**Calculated volume per atom and density of crystals that contain palladium**

Each row gives the calculated volume per atom and density for one of 8 crystals that contain palladium. The calculations used LDA, run in VASP 6.6.1.

```
crystal             volume per atom (Å³)  density (g/cm³)
Pd2BC2 (I4/mmm)                     10.0            8.261
ThPd2H2 (P6/mmm)                    13.0           11.444
MnPdSi (P-62m)                      13.2            7.961
Pd4PtRuSi6 (I-42m)                  15.4            8.003
In4Pd3 (I4/mmm)                     17.7           10.425
PdSe2 (CdI2 type)                   18.8            7.794
AuPd5Sn6 (P-3m1)                    19.7           10.137
PdTe2 (CdI2 type)                   23.5            8.522
```

No crystal in the table exceeds the volume per atom of PdTe2, which is 23.5 Å³. None falls below that of Pd2BC2, which is 10.0 Å³. Within this set, the density does not follow the volume per atom in any recognizable way. For a crystal, density equals mean atomic mass over volume per atom. Mass in u divided by volume in Å³, times 1.6605, yields g/cm³.